## Table of ionisation energy, electron affinity and band gap for films that contain oxygen

This entry collects ionisation energy, electron affinity and band gap of 7 films that contain oxygen, each obtained with r2SCAN in VASP. All crystal structures are those relaxed with PBE before the present runs.

```json
[
  {"crystal": "SiO2(100)", "crystal structure": "rutile", "film": "10.6 Å", "ionisation energy (eV)": 9.1, "electron affinity (eV)": 3.7, "band gap (eV)": 5.3},
  {"crystal": "HfSiO4(110)", "crystal structure": "I4_1/amd", "film": "7.0 Å", "ionisation energy (eV)": 8.2, "electron affinity (eV)": 3.5, "band gap (eV)": 4.7},
  {"crystal": "SnO2(001)", "crystal structure": "Pbcn", "film": "7.9 Å", "ionisation energy (eV)": 7.6, "electron affinity (eV)": 6.6, "band gap (eV)": 1.0},
  {"crystal": "Bi2SeO2(101)", "crystal structure": "I4/mmm", "film": "3.7 Å", "ionisation energy (eV)": 5.3, "electron affinity (eV)": 3.4, "band gap (eV)": 1.9},
  {"crystal": "Al2CO(11-20)", "crystal structure": "P-6m2", "film": "5.2 Å", "ionisation energy (eV)": 5.0, "electron affinity (eV)": 2.9, "band gap (eV)": 2.1},
  {"crystal": "Mg5CdO6(100)", "crystal structure": "C2/m", "film": "13.9 Å", "ionisation energy (eV)": 4.6, "electron affinity (eV)": 3.0, "band gap (eV)": 1.6},
  {"crystal": "Y2O3(0001)", "crystal structure": "R-3c", "film": "15.2 Å", "ionisation energy (eV)": 3.6, "electron affinity (eV)": 0.7, "band gap (eV)": 2.9}
]
```

In general, the electron affinity is larger where the ionisation energy is higher. The tendency does not hold for SiO2(100) and SnO2(001). With a higher ionisation energy (9.1 eV against 7.6 eV), SiO2(100) still has a smaller electron affinity (3.7 eV against 6.6 eV). SiO2(100) has the highest ionisation energy in the table (9.1 eV), and Y2O3(0001) has the lowest ionisation energy (3.6 eV).